Maximum gap near the Fermi level, outward shift of the neighbours and maximum shift of a host atom in point defects in crystals that contain aluminium

This table gives maximum gap near the Fermi level, outward shift of the neighbours and maximum shift of a host atom for 6 point defects in crystals that contain aluminium, all values calculated with r2SCAN in the unnamed code.

```
crystal     crystal structure                                      defect  max. gap near the Fermi level (eV)  mean outward shift of neighbours (Å)  max. shift of a host atom (Å)
Mg2Al3GaO8                 Cm   O vacancy (site 6 of 6), cell of 55 atoms                               2.947                                 0.004                           0.09
AlIn2AsP2                  Cm         In-on-Al antisite, cell of 36 atoms                               1.349                                 0.144                           0.15
Li3AlGa2O6                 Cm   O vacancy (site 3 of 4), cell of 35 atoms                               2.062                                −0.033                           0.19
AlGaInSb3                  Cm                Ga vacancy, cell of 35 atoms                               0.651                                −0.224                           0.39
Sc2AlGaN4                 I-4                Al vacancy, cell of 31 atoms                               2.259                                 0.477                           0.48
AlIn6Sb7                   R3  Sb vacancy (site 3 of 3), cell of 41 atoms                               0.322                                −0.272                           0.54
```

- Maximum gap near the Fermi level and outward shift of the neighbours tend to rise together, a larger maximum gap near the Fermi level mostly going with a larger outward shift of the neighbours.
- The O vacancy in Mg2Al3GaO8 departs from this: its maximum gap near the Fermi level is larger than that of the In-on-Al antisite in AlIn2AsP2 (2.947 eV against 1.349 eV), yet its outward shift of the neighbours is smaller (0.004 Å against 0.144 Å).
- Crystals that contain indium, 3 in number, average a maximum gap near the Fermi level of 0.774 eV, the others 2.423 eV.